# Maximum atomic spin moment and volume per atom for crystals of space group Imma

For 8 crystals of space group Imma, the table gives the maximum atomic spin moment and volume per atom, as calculated with PBE in Quantum ESPRESSO.

```json
[
  {"crystal": "Li2NbMnO4", "max. spin moment of an atom (μB)": 3.96, "volume per atom (Å³)": 10.1},
  {"crystal": "VCrO4", "max. spin moment of an atom (μB)": 2.33, "volume per atom (Å³)": 11.3},
  {"crystal": "TiMnZnO4", "max. spin moment of an atom (μB)": 3.84, "volume per atom (Å³)": 11.4},
  {"crystal": "LaCoO3", "max. spin moment of an atom (μB)": 1.15, "volume per atom (Å³)": 11.4},
  {"crystal": "FeCo", "max. spin moment of an atom (μB)": 2.72, "volume per atom (Å³)": 11.5},
  {"crystal": "SrRuO3", "max. spin moment of an atom (μB)": 1.08, "volume per atom (Å³)": 12.4},
  {"crystal": "ScFeRh", "max. spin moment of an atom (μB)": 2.31, "volume per atom (Å³)": 15.5},
  {"crystal": "VO2", "max. spin moment of an atom (μB)": 0.78, "volume per atom (Å³)": 16.0}
]
```

Range of the maximum atomic spin moment: from 0.78 μB for VO2 to 3.96 μB for Li2NbMnO4. Crystals with a larger maximum atomic spin moment mostly have a smaller volume per atom.

Counterexample: TiMnZnO4 and VCrO4. Maximum atomic spin moment: 3.84 μB and 2.33 μB. Volume per atom: 11.4 Å³ and 11.3 Å³. So TiMnZnO4 has the larger maximum atomic spin moment and yet the larger volume per atom. The maximum atomic spin moment of VCrO4, 2.33 μB, is close to that of ScFeRh, 2.31 μB. Their volumes per atom, 11.3 Å³ and 15.5 Å³, are not.